### Minimum direct gaps of crystals that contain oxygen

For 9 crystals that contain oxygen, the table gives the minimum direct gaps. These are calculated values, obtained with PBE in ABINIT 10.8.3. The mean atomic mass is fixed by the composition, so it is given here without any calculation.

```
crystal             mean atomic mass (u)  minimum direct gap (eV)
MgAlGaO4 (R3m)                        26                     2.77
ZnBeO2 (Pmn2_1)                       27                     2.29
ZnAl4CdO8 (F-43m)                     30                     3.15
ScNbO4 (Cmmm)                         34                     2.22
GeO2 (P6_222)                         35                     3.07
Hf2SiGeO8 (I-4)                       49                     4.66
ScAlBi2O6 (P4/mmm)                    59                     1.03
PbZrO3 (R3m)                          69                     3.10
SnPbO3 (R3m)                          75                     1.63
```

The minimum direct gap is largest for Hf2SiGeO8, at 4.66 eV, and smallest for ScAlBi2O6, at 1.03 eV. In this table, the minimum direct gap and the mean atomic mass show no clear relation to each other. Take GeO2 and PbZrO3: their minimum direct gaps (3.07 eV and 3.10 eV) are close, while their mean atomic masses (35 u and 69 u) are clearly apart.